SevenNet was used to calculate formation energy and mean nearest-neighbour distance at the SevenNet-0 level for 18 crystals that contain niobium, and the table reports the values obtained.

| crystal | formation energy (eV/atom) | mean nearest-neighbour distance (Å) |
|---|---|---|
| Hf2TiNbO8 (C2/m) | −3.1360 | 2.04 |
| Ca2TiNbO6 (P4/mmm) | −2.8942 | 2.14 |
| ZrNb3O8 (P2/m) | −2.6406 | 2.04 |
| Nb3SbO10 (Cm) | −2.1867 | 1.92 |
| LiNbBi2O6 (Pm) | −1.8077 | 2.04 |
| TiNbN2 (P-6m2) | −1.3099 | 2.18 |
| HfTa3Nb2N6 (Cm) | −1.1718 | 2.18 |
| TaNbN2 (Imm2) | −0.9858 | 2.23 |
| Nb2N (P-31m) | −0.8686 | 2.17 |
| TaNbN (P3m1) | −0.8253 | 2.18 |
| NbS2 (rutile) | −0.8108 | 2.44 |
| Ta3Nb3As2P4 (Imm2) | −0.7907 | 2.53 |
| Nb2CrCN2 (Imm2) | −0.6331 | 2.12 |
| ZrNbSi4 (P2/c) | −0.5547 | 2.61 |
| Ti2TaNbCo12 (I4/mmm) | −0.2534 | 2.54 |
| Nb6PdPt (P4/mmm) | −0.1994 | 2.83 |
| TaNbRe2 (C2/m) | −0.1944 | 2.76 |
| TaNb2Co8Mo (P3m1) | −0.1846 | 2.49 |

The data show a tendency for a larger mean nearest-neighbour distance to go with a higher formation energy. The tendency does not hold for TaNbN2 compared with Nb2CrCN2. Although the mean nearest-neighbour distance of TaNbN2 is larger (2.23 Å against 2.12 Å), its formation energy, −0.9858 eV/atom, is lower than the −0.6331 eV/atom of Nb2CrCN2. Ca2TiNbO6 and LiNbBi2O6 also run counter to the tendency. Of the two, Ca2TiNbO6 has the larger mean nearest-neighbour distance (2.14 Å versus 2.04 Å), while its formation energy is lower (−2.8942 eV/atom versus −1.8077 eV/atom). Splitting the table into the 5 crystals that contain oxygen and the remainder gives mean formation energies of −2.5330 eV/atom and −0.6756 eV/atom, respectively. It cannot be concluded from these calculations that all of these crystals can be made. Some exist only on paper.